**Crystals of four elements and their net spin moment per atom, volume per atom and formation energy**

Let's start with the table. It has 13 crystals of four elements, and the net spin moment per atom, volume per atom and formation energy for each come from calculations with PBE in VASP 6.6.1.

```
crystal                net moment per atom (μB)  volume per atom (Å³)  formation energy (eV/atom)
YFe2SiC (Cmcm)                             0.00                 13.19                       -0.54
ZnFeSeS (Cm)                               0.00                 21.02                       -0.42
V3Co2Ni2C7 (Cmcm)                          0.00                  8.53                        0.44
ZrHf2Ga6Co2 (Pmmn)                         0.00                 16.06                       -0.45
V2CoBC (Pnnm)                              0.00                  9.18                       -0.41
Zr2HfVO8 (Pmm2)                            0.08                 10.97                       -3.07
Ba2CrNiO6 (P4/mmm)                         0.14                 13.08                       -1.90
BaSr2VAs3 (Cmce)                           0.29                 30.52                       -0.90
Nb2Cr2SnC3 (P6_3/mmc)                      0.41                 12.37                       -0.05
GaFeBi2O6 (R3)                             0.50                 12.88                       -1.34
MnFeCuO4 (Imma)                            0.85                 10.28                       -1.25
MgAl4Cd12Fe12 (I-43m)                      0.95                 16.61                        0.18
MnNi4Pt2Ru (Pmm2)                          0.99                 12.93                       -0.07
```

For the net spin moment per atom, the 3 crystals that contain cobalt give a mean of 0.00 μB, and all the others a mean of 0.42 μB. Knowing the net spin moment per atom of a crystal in this table doesn't really tell you much about its volume per atom.